Computed volume per atom and density for crystals of space group P4/mmm

This entry collects 10 crystals of space group P4/mmm. For each one I list the volume per atom and density, calculated in VASP at the PBEsol level.

```
crystal     volume per atom (Å³)  density (g/cm³)
KNaI2                      38.40              3.4
CrW2O9                     13.16              5.9
Al6NiPtRh4                 13.13              8.7
ScAgF4                     16.88              3.8
Li3Au                      18.82              4.8
LiMg                       19.89              1.3
KZr2TiO6                   13.28              4.6
KNaBr2                     31.10              3.0
LiSbS2                     19.42              4.1
Mn3Zn5Ag2                  13.74              8.6
```

Of all rows, KNaI2 shows the largest volume per atom, at 38.40 Å³. The smallest volume per atom belongs to Al6NiPtRh4, at 13.13 Å³. On the whole the volume per atom falls as the density rises, with some exceptions. Compare KNaI2 and LiMg. The density of KNaI2 is higher (3.4 g/cm³ against 1.3 g/cm³), and still its volume per atom is larger (38.40 Å³ against 19.89 Å³). Why is KNaI2 denser than LiMg despite the larger volume per atom? Its mean atomic mass is higher: 79.0 u compared with 15.6 u. That accounts for it. The 3 crystals that contain potassium have a mean volume per atom of 27.59 Å³, the others one of 16.43 Å³.